The table lists the density and volume per atom of 12 crystals that contain aluminium, calculated with PET-OMAD-S in UPET 0.3.1. Only the chemical formula is needed for the mean atomic mass, so it is not a result of the calculations.

| crystal | structure | density (g/cm³) | volume per atom (Å³) | mean atomic mass (u) |
|---|---|---|---|---|
| TaAl | WC type | 10.313 | 16.740 | 103.97 |
| LiAlPbAs2 | Pmmm | 5.094 | 25.487 | 78.19 |
| AlSb | R-3m | 5.565 | 22.191 | 74.37 |
| AlIn2AsP2 | Imm2 | 4.452 | 24.463 | 65.58 |
| Hf2Al3C4 | P6_3/mmc | 7.708 | 11.632 | 54.00 |
| AlTlF4 | P4/mmm | 6.036 | 14.093 | 51.23 |
| AlGa | C2/m | 4.806 | 16.705 | 48.35 |
| TaNbAl10 | P312 | 4.737 | 15.882 | 45.31 |
| Al3Cu2 | P-3m1 | 4.768 | 14.491 | 41.61 |
| LaScAl2O6 | P-3m1 | 4.711 | 11.766 | 33.38 |
| Al3B2P5 | Imm2 | 2.602 | 16.430 | 25.74 |
| AlBN2 | Pmc2_1 | 3.396 | 8.045 | 16.45 |

In this set, AlBN2 has the smallest volume per atom, 8.045 Å³, and LiAlPbAs2 the largest, 25.487 Å³. The mean atomic mass and the volume per atom tend to rise together: a higher mean atomic mass usually comes with a larger volume per atom. Hf2Al3C4 does not follow this tendency: its mean atomic mass is higher than that of Al3B2P5 (54.00 u compared with 25.74 u), yet its volume per atom is smaller (11.632 Å³ compared with 16.430 Å³).

Some of these crystals exist only on paper, and calculations of this kind do not show which of them can be made.